Computed band gap, effective electron mass and effective hole mass of crystals of space group R-3m that contain sulfur

All 6 crystals of space group R-3m that contain sulfur in the table were run through GPAW with r2SCAN to obtain their band gap, effective electron mass and effective hole mass.

| crystal | band gap (eV) | electron mass (mₑ) | hole mass (mₑ) |
|---|---|---|---|
| LaTlS2 | 2.32 | 1.090 | 0.427 |
| YTlS2 | 1.75 | 1.037 | 0.350 |
| CsPt2S3 | 1.46 | 0.523 | 1.357 |
| NaTlS2 | 1.09 | 0.410 | 0.820 |
| InTlS2 | 0.94 | 0.255 | 0.311 |
| TlBiS2 | 0.66 | 0.185 | 0.226 |

The largest band gap in the table belongs to LaTlS2 (2.32 eV), the smallest band gap to TlBiS2 (0.66 eV). The sequence by band gap and the sequence by effective electron mass are identical for every crystal in the table.